Computed density and density of states near the Fermi level: crystals that contain mercury

PBEsol calculations in VASP 6.6.1 give the density and density of states near the Fermi level shown below for 6 crystals that contain mercury. Unlike the other columns, the mean atomic mass follows from the formula alone.

<table>
<tr><th>crystal</th><th>mean atomic mass (u)</th><th>density (g/cm³)</th><th>DOS within 0.2 eV of the Fermi level (states/eV per atom)</th></tr>
<tr><td>Be3HgTe2S2 (P3m1)</td><td>68.4</td><td>5.421</td><td>0.224</td></tr>
<tr><td>Mg2HgO3 (I4/mmm)</td><td>49.5</td><td>7.152</td><td>0.053</td></tr>
<tr><td>Hg3AsP (P-6m2)</td><td>141.5</td><td>9.178</td><td>0.291</td></tr>
<tr><td>LiAl2HgPd4 (R-3m)</td><td>85.9</td><td>9.749</td><td>0.364</td></tr>
<tr><td>MnGa2Hg2 (Fmmm)</td><td>119.1</td><td>10.036</td><td>0.524</td></tr>
<tr><td>Hg3Sb (Fm-3m)</td><td>180.9</td><td>12.476</td><td>0.479</td></tr>
</table>

Hg3Sb shows the highest density here (12.476 g/cm³), while Be3HgTe2S2 shows the lowest (5.421 g/cm³). Crystals whose density is higher tend to have a higher density of states near the Fermi level as well. One case against the tendency is Mg2HgO3 versus Be3HgTe2S2: density 7.152 g/cm³ against 5.421 g/cm³, but density of states near the Fermi level 0.053 states/eV per atom against 0.224 states/eV per atom, so the density of states near the Fermi level of Mg2HgO3 is lower.